Lattice parameter c, density and lattice parameter b of crystals of space group Pnma that contain nickel

This table gathers calculated values of the lattice parameter c, density and lattice parameter b for 6 crystals of space group Pnma that contain nickel. All of them come from PBE calculations run in SIESTA 5.4.2.

| crystal | c (Å) | density (g/cm³) | b (Å) |
|---|---|---|---|
| Ni2Ge | 7.29 | 8.7 | 3.87 |
| NiSi | 5.61 | 5.9 | 3.39 |
| Ni2Si | 7.08 | 7.3 | 3.75 |
| CoNiSi | 7.08 | 7.4 | 3.73 |
| NiGe | 5.86 | 7.9 | 3.48 |
| YNi | 5.49 | 6.1 | 4.12 |

Comparing the columns shows that a larger lattice parameter c mostly accompanies a higher density, even if the pattern has exceptions. Not every pair fits the tendency. The density of NiGe (7.9 g/cm³) is higher than that of Ni2Si (7.3 g/cm³), but the lattice parameter c of NiGe, 5.86 Å, is smaller than the 7.08 Å found for Ni2Si. The largest lattice parameter c in this set belongs to Ni2Ge (7.29 Å), and the smallest lattice parameter c belongs to YNi (5.49 Å).